The table lists the density of states near the Fermi level and work function of 9 films that contain gold. The values were calculated with r2SCAN in the unnamed code. Structure relaxation was done earlier, with PBEsol.

<table>
<tr><th>crystal</th><th>crystal structure</th><th>film</th><th>DOS within 0.2 eV of the Fermi level (states/eV per atom)</th><th>work function (eV)</th></tr>
<tr><td>AgAu(101)</td><td>P4/mmm</td><td>11.7 Å</td><td>0.3</td><td>4.743</td></tr>
<tr><td>AgAu5(110)</td><td>C2/m</td><td>8.2 Å</td><td>0.3</td><td>4.807</td></tr>
<tr><td>Cu3AuSn4(010)</td><td>C2/m</td><td>10.5 Å</td><td>0.3</td><td>4.427</td></tr>
<tr><td>Zn3Ga3Au2Hg(10-10)</td><td>–</td><td>12 Å, Hg at the surface</td><td>0.3</td><td>4.478</td></tr>
<tr><td>ZnGaAu(10-10)</td><td>–</td><td>12 Å, Au at the surface</td><td>0.3</td><td>4.681</td></tr>
<tr><td>CuAuSb(010)</td><td>Pmm2</td><td>10.5 Å</td><td>0.4</td><td>4.618</td></tr>
<tr><td>Tl2Au(101)</td><td>I4/mcm</td><td>6.7 Å</td><td>0.4</td><td>3.744</td></tr>
<tr><td>CoCu2Au3Sn6(10-10)</td><td>P-3m1</td><td>10.8 Å</td><td>0.5</td><td>4.377</td></tr>
<tr><td>TiAu(110)</td><td>Pmma</td><td>3.6 Å</td><td>0.8</td><td>3.958</td></tr>
</table>

The density of states near the Fermi level and the work function tend to move in opposite directions. A higher density of states near the Fermi level usually goes with a smaller work function. CuAuSb(010) goes against this tendency when set beside Cu3AuSn4(010). Its density of states near the Fermi level is higher (0.4 states/eV per atom against 0.3 states/eV per atom). Its work function is larger (4.618 eV against 4.427 eV). The work function of AgAu5(110) is 4.807 eV. This is the largest value in the table. The work function of Tl2Au(101) is the smallest, at 3.744 eV.